### Computed band gaps for crystals of two elements

Calculated with B3LYP in VASP, the band gaps of 9 crystals of two elements are collected in the table below. Structures used here come from an earlier relaxation with PBE+D3(BJ). Mean atomic masses in the table follow directly from the formulas and are not results of the calculations.

| crystal | mean atomic mass (u) | band gap (eV) |
|---|---|---|
| As2O3 (P2_1/c) | 39.57 | 5.4 |
| NiCl2 (R-3m) | 43.20 | 3.9 |
| SeS (P2) | 55.52 | 2.1 |
| SnS2 (CdI2 type) | 60.94 | 2.4 |
| MgTe (rock salt) | 75.95 | 1.6 |
| GeSe2 (Ibam) | 76.86 | 1.8 |
| Bi2Se3 (R-3m) | 130.97 | 0.9 |
| AuBr (I4_1/amd) | 138.44 | 3.0 |
| Bi2Te3 (R-3m) | 160.15 | 0.9 |

Crystals with a higher mean atomic mass mostly have a smaller band gap. Compare AuBr and MgTe. Although the mean atomic mass of AuBr is higher (138.44 u against 75.95 u), its band gap (3.0 eV) is larger than the 1.6 eV of MgTe. The 3 crystals that contain selenium have a mean band gap of 1.6 eV, the others one of 2.9 eV.